# Table of density of states near the Fermi level, substitution energy, change in volume per atom and distance to the site's neighbours for point defects in crystals that contain tin

Below are the density of states near the Fermi level, substitution energy, change in volume per atom and distance to the site's neighbours for 16 point defects in crystals that contain tin. All values were calculated with rVV10 using the unnamed plane-wave code.

```
crystal	crystal structure	defect	DOS within 0.4 eV of the Fermi level (states/eV per atom)	substitution energy (eV)	change in volume (%)	mean distance to neighbours (Å)
Nb2Sn2SeS7	P3m1	Bi-doped, cell of 36 atoms	0.40	2.465	2.954	2.842
ZrSnTe4	P-3m1	Bi-doped, cell of 24 atoms	0.52	0.242	1.034	3.109
CuSnO2	P4mm	Sb-doped, cell of 32 atoms	0.25	-1.958	2.380	2.154
PtSnSe4	P-3m1	Ga-doped, cell of 24 atoms	0.22	-0.045	-2.786	2.678
SnPbTeSe2	R3m	Sb-doped, cell of 35 atoms	0.49	0.760	-0.035	2.994
GeSn6C5	P3m1	As-doped, cell of 36 atoms	0.25	-0.189	4.179	2.640
Hf2TaSnS8	P3m1	Ti-doped, cell of 48 atoms	0.24	0.844	-0.858	2.481
NbSnSeS3	Cm	As-doped, cell of 36 atoms	0.31	1.885	-0.554	2.528
TaSn2Se4S2	P3m1	N-doped, cell of 36 atoms	0.31	0.678	-0.522	2.056
HgSnTeSe	Pm	Ga-doped, −1.6% biaxial strain in the (100) plane, cell of 32 atoms	0.36	-0.499	-0.780	2.993
Sn2TeSeS2	Cm	P-doped, cell of 24 atoms	0.35	1.197	-0.073	2.646
NbSn2S6	P-3m1	Cl-doped, cell of 36 atoms	0.36	-0.330	0.789	2.768
Sn3Te4	R-3m	As-doped, cell of 28 atoms	0.53	0.638	-0.812	3.052
WMoSn2S8	Pmm2	Al-doped, cell of 24 atoms	0.38	-1.193	-0.965	2.550
CuSn3O4	P4mm	In-doped, cell of 32 atoms	0.19	-1.215	4.321	2.272
Ta2Sn3Se10	C2/m	Bi-doped, cell of 30 atoms	0.34	0.450	1.482	2.918
```

A higher density of states near the Fermi level mostly goes with a larger distance to the site's neighbours in this table. N-doped TaSn2Se4S2 goes against this tendency. Its density of states near the Fermi level is higher than that of Ga-doped PtSnSe4 (0.31 states/eV per atom against 0.22 states/eV per atom), yet its distance to the site's neighbours, 2.056 Å, is smaller than the 2.678 Å of Ga-doped PtSnSe4. Likewise, Al-doped WMoSn2S8 does not fit the pattern when set beside Bi-doped Ta2Sn3Se10. Its density of states near the Fermi level is higher (0.38 states/eV per atom against 0.34 states/eV per atom), yet the distance to the site's neighbours of Al-doped WMoSn2S8 is smaller than that of Bi-doped Ta2Sn3Se10, 2.550 Å against 2.918 Å. The 5 crystals that contain tellurium have a mean density of states near the Fermi level of 0.45 states/eV per atom. For the others, the mean is 0.30 states/eV per atom. For the density of states near the Fermi level, the extremes are As-doped Sn3Te4 at 0.53 states/eV per atom and In-doped CuSn3O4 at 0.19 states/eV per atom.

The defects are neutral, and their energies are for atoms exchanged with the pure elements.